Table of calculated maximum gap near the Fermi level, maximum shift of a host atom, outward shift of the neighbours and defect formation energy for point defects in crystals that contain platinum

Listed below are the maximum gap near the Fermi level, maximum shift of a host atom, outward shift of the neighbours and defect formation energy of 7 point defects in crystals that contain platinum, as calculated with r2SCAN+D3(BJ) using VASP 6.6.1.

\begin{tabular}{lrrrrrr}
\hline
crystal & crystal structure & defect & max. gap near the Fermi level (eV) & max. shift of a host atom (Å) & mean outward shift of neighbours (Å) & defect formation energy (eV) \\
\hline
PtSnS4 & P-3m1 & Sn vacancy, cell of 23 atoms & 1.23 & 1.0 & 0.0 & 3.683 \\
HfPtS4 & C2/m & Pt vacancy, cell of 35 atoms & 0.98 & 0.3 & 0.1 & 4.803 \\
Hf2Pt2SeS7 & Cm & S vacancy (site 3 of 7), cell of 23 atoms & 0.62 & 0.7 & 0.2 & 2.028 \\
PtSn3Se8 & P2/m & Se vacancy (site 3 of 4), cell of 23 atoms & 0.60 & 0.6 & 0.0 & 1.700 \\
HfPtSe2S2 & Pm & Hf vacancy, cell of 23 atoms & 0.53 & 0.3 & 0.0 & 8.194 \\
PtSnSe2S2 & P2/m & Se vacancy, cell of 23 atoms & 0.27 & 0.2 & 0.1 & 2.164 \\
PtS2 & CdI2 type & S vacancy, cell of 26 atoms & 0.25 & 0.1 & 0.0 & 2.286 \\
\hline
\end{tabular}

Of the crystals listed, the Sn vacancy in PtSnS4 has the largest maximum gap near the Fermi level (1.23 eV) and the S vacancy in PtS2 the smallest maximum gap near the Fermi level (0.25 eV). Where the maximum shift of a host atom is larger, the maximum gap near the Fermi level is mostly larger too. Counter to this tendency, the maximum gap near the Fermi level of the Se vacancy in PtSn3Se8 (0.60 eV) is smaller than that of the Pt vacancy in HfPtS4 (0.98 eV), even though the maximum shift of a host atom of the Se vacancy in PtSn3Se8 is larger (0.6 Å vs 0.3 Å). Among the crystals in the table, 4 contain selenium. Their mean maximum gap near the Fermi level is 0.51 eV, while that of the others is 0.82 eV.